The following data cover 9 crystals that contain scandium. Their elastic constant C11 and minimum direct gap were calculated with PBEsol, using Quantum ESPRESSO 7.5. The mean atomic mass is not a calculated result but follows from the formula.

```
crystal                C11 (GPa)  mean atomic mass (u)  minimum direct gap (eV)
ScAlN2 (P4/nmm)              454                    25                      0.2
ScAl2InN4 (P4mm)             431                    34                      0.7
ScAuGe (half-Heusler)        147                   105                      0.9
ScAuS2 (R-3m)                 79                    77                      1.7
ScAuO2 (R-3m)                212                    68                      1.8
ScGa5N6 (P-4m2)              335                    40                      1.9
Sc2AlN3 (P3m1)               254                    26                      2.8
La2ScAlO6 (P4/mmm)           357                    45                      2.9
ScAlO3 (R3c)                 386                    24                      4.9
```

Where the elastic constant C11 is higher, the mean atomic mass is generally lower. One departure from the tendency involves La2ScAlO6 and Sc2AlN3. Although La2ScAlO6 has the higher elastic constant C11 of the two, at 357 GPa against 254 GPa, its mean atomic mass of 45 u is higher than the 26 u of Sc2AlN3. The 3 crystals that contain gold have a mean elastic constant C11 of 146 GPa, against 370 GPa for the rest. The values of elastic constant C11 span the interval between ScAuS2, with 79 GPa, and ScAlN2, with 454 GPa.